Crystals of space group P4/m: bulk modulus, lattice parameter c and mean nearest-neighbour distance

This brief covers 10 crystals of space group P4/m. The bulk modulus, lattice parameter c and mean nearest-neighbour distance in the table come from my SevenNet-0 calculations in SevenNet. The mean atomic mass needs no calculation. It is fixed by the formula.

| crystal | bulk modulus (GPa) | c (Å) | mean atomic mass (u) | mean nearest-neighbour distance (Å) |
|---|---|---|---|---|
| Rb4BrClF2 | 14 | 3.89 | 61.90 | 2.9363 |
| La4InGe4Sn | 58 | 4.53 | 107.97 | 2.8976 |
| La4InSi4Sn | 60 | 4.52 | 90.15 | 2.8230 |
| In5Ni4Cu | 122 | 3.04 | 87.24 | 2.7092 |
| Al5Co4Ni | 182 | 2.85 | 42.93 | 2.4673 |
| HfSnPb2O6 | 157 | 4.19 | 80.76 | 2.2056 |
| Sr2HfSnO6 | 146 | 4.18 | 56.84 | 2.1944 |
| MnFeMo4B4 | 296 | 3.17 | 53.78 | 2.1506 |
| Sr2HfTiO6 | 162 | 4.09 | 49.76 | 2.1339 |
| LaCeB4C4 | 145 | 3.87 | 37.03 | 1.7867 |

For bulk modulus, the range runs from 14 GPa for Rb4BrClF2 up to 296 GPa for MnFeMo4B4. As a rule, the mean nearest-neighbour distance is smaller where the bulk modulus is higher, with some exceptions.

Compare Al5Co4Ni with LaCeB4C4: Al5Co4Ni has the higher bulk modulus (182 GPa versus 145 GPa), but a mean nearest-neighbour distance (2.4673 Å) that is larger than that of LaCeB4C4 (1.7867 Å). Averaged over the 3 crystals that contain indium, the bulk modulus is 80 GPa, against 157 GPa for the rest.